Films that contain oxygen: minimum direct gap, surface energy and mean nearest-neighbour distance

This table lists minimum direct gap, surface energy and mean nearest-neighbour distance for 11 films that contain oxygen, all calculated with PBE in VASP 6.6.1.

| crystal | crystal structure | film | minimum direct gap (eV) | surface energy (J/m²) | mean nearest-neighbour distance (Å) |
|---|---|---|---|---|---|
| AlInCu2O4(11-20) | P-3m1 | 4.7 Å | 0.4 | 0.850 | 1.87 |
| ScAsO4(110) | I4_1/amd | 7.2 Å | 3.1 | 0.695 | 1.79 |
| Mg3ZnO4(010) | C2/m | 6.0 Å | 1.5 | 1.857 | 2.01 |
| Si3GeO8(010) | Immm | 9.1 Å | 2.8 | 1.100 | 1.76 |
| La2S2O(010) | Pnma | 4.1 Å | 2.7 | 0.521 | 2.49 |
| Ba2PbO4(001) | I4/mmm | 6.7 Å | 1.7 | 0.537 | 2.38 |
| Ba2SnO4(001) | I4/mmm | 6.7 Å | 2.2 | 0.463 | 2.31 |
| ZrHfO4(010) | Pmmn | 7.2 Å | 3.6 | 0.913 | 2.02 |
| AlGaO3(001) | C2/m | 16.8 Å | 1.6 | 1.941 | 1.85 |
| LaCuTeO(100) | P4/nmm | 8.4 Å | 1.2 | 0.538 | 2.42 |
| SiO2(100) | I4_1/amd | 5.3 Å | 4.1 | 1.143 | 1.69 |

The highest surface energy in the table belongs to AlGaO3(001), at 1.941 J/m², and the lowest to Ba2SnO4(001), at 0.463 J/m². Mean nearest-neighbour distance and surface energy mostly pull in opposite directions in this table. It doesn't hold for Mg3ZnO4(010) compared with ScAsO4(110). Its mean nearest-neighbour distance is larger (2.01 Å against 1.79 Å), yet its surface energy, at 1.857 J/m², is higher than that of ScAsO4(110), at 0.695 J/m². AlInCu2O4(11-20) and AlGaO3(001) show that matching mean nearest-neighbour distance doesn't mean matching surface energy: 1.87 Å and 1.85 Å for mean nearest-neighbour distance, but 0.850 J/m² and 1.941 J/m² for surface energy.